# Results for films with (110) faces: density of states near the Fermi level and maximum atomic spin moment

Calculated with PBE in FLEUR, the density of states near the Fermi level and maximum atomic spin moment of 12 films with (110) faces are collected in the table below. Structures come from a prior relaxation with PBEsol.

| crystal | crystal structure | film | DOS within 0.2 eV of the Fermi level (states/eV per atom) | max. spin moment of an atom (μB) |
|---|---|---|---|---|
| Ti2In3N5(110) | – | 8 Å, Ti at the surface | 0.503 | 0.38 |
| Al2Fe3Co5(110) | – | 10 Å, Al at the surface | 0.562 | 2.75 |
| MnGa(110) | P4/mmm | 15.1 Å | 0.602 | 3.03 |
| HfGaCo2(110) | – | 9 Å, Ga at the surface | 0.629 | 0.87 |
| FeCo(110) | CsCl type | 7.9 Å | 0.658 | 2.85 |
| FeNi(110) | P4/mmm | 8.7 Å | 0.852 | 2.92 |
| FePt(110) | P4/mmm | 9.5 Å | 0.877 | 3.10 |
| Fe2PdPt(110) | Pmmm | 8.7 Å | 0.897 | 3.03 |
| AlFe(110) | CsCl type | 10.1 Å | 0.982 | 1.90 |
| CoPt(110) | P4/mmm | 11.3 Å | 1.308 | 2.02 |
| TiTa2(110) | – | 14 Å, Ti at the surface | 1.528 | 0.62 |
| Ni(110) | fcc | 7.3 Å | 1.689 | 0.79 |

The density of states near the Fermi level does not follow the maximum atomic spin moment in any clear way here. The 6 crystals that contain iron have a mean maximum atomic spin moment of 2.76 μB, the others one of 1.28 μB.